Young's modulus, maximum zone-centre phonon frequency without LO shift and elastic constant C12 of crystals of two elements

The Young's modulus, maximum zone-centre phonon frequency without LO shift and elastic constant C12 of 9 crystals of two elements were calculated with PET-OMat-S, using UPET, and are collected in the table.

```
crystal              Young's modulus (GPa)  max. phonon at Γ, no LO shift (cm⁻¹)  C12 (GPa)
ScPd5 (F-43m)                        136.6                                   323      112.7
ZnO (wurtzite)                       117.0                                   512       96.8
Cu2Ag (cubic Laves)                  105.8                                   317       93.8
PdO (P4_2/mmc)                       110.3                                   604       90.6
ScCu (CsCl type)                      96.3                                   188       69.8
TiGa12 (Im-3)                         31.0                                   203       49.9
Sc3Zn (Cu3Au type)                    77.8                                   246       41.7
LaMg (CsCl type)                      38.6                                   193       29.6
BaSn2 (P-3m1)                         41.2                                   140       23.5
```

For the majority of entries, a higher elastic constant C12 is accompanied by a higher Young's modulus. TiGa12 and BaSn2 run counter to this trend. The elastic constant C12 is 49.9 GPa for TiGa12 and 23.5 GPa for BaSn2, whereas the Young's modulus is 31.0 GPa and 41.2 GPa, so that the Young's modulus of TiGa12 is lower despite its higher elastic constant C12.